This table holds minimum direct gap and effective hole mass for 13 crystals that contain scandium. The calculations used mBJ as implemented in VASP. All crystal structures had been relaxed with PBEsol before these calculations. Mean atomic masses come from the formulas, not from the calculations.

| crystal | structure | mean atomic mass (u) | minimum direct gap (eV) | hole mass (mₑ) |
|---|---|---|---|---|
| ScGaSi2O7 | C2 | 26 | 6.071 | 2.72 |
| ScInBi2O6 | R-3 | 67 | 3.864 | 2.54 |
| ScGa3O6 | R3 | 35 | 5.573 | 2.30 |
| Ca2ScTaO6 | P4/mmm | 40 | 3.384 | 1.60 |
| YScGaN3 | P3m1 | 41 | 2.660 | 0.85 |
| Sc2AlInN4 | I-4m2 | 36 | 2.563 | 0.73 |
| ScAl2GaN4 | P2/m | 28 | 2.834 | 0.68 |
| ScAl5N6 | C2/m | 22 | 4.211 | 0.62 |
| Sc5AlGaN7 | Cm | 30 | 2.027 | 0.58 |
| YScAlN3 | P3m1 | 34 | 2.363 | 0.51 |
| Y6ScAlN8 | C2/m | 45 | 1.410 | 0.47 |
| YSc3InN5 | I4mm | 41 | 1.112 | 0.43 |
| ScAgTe2 | R3m | 102 | 1.317 | 0.30 |

The minimum direct gap and the effective hole mass mostly go together: a larger minimum direct gap usually means a larger effective hole mass. ScAl5N6 is an exception. Its minimum direct gap is larger than that of YScGaN3 (4.211 eV against 2.660 eV), but its effective hole mass is smaller (0.62 mₑ against 0.85 mₑ).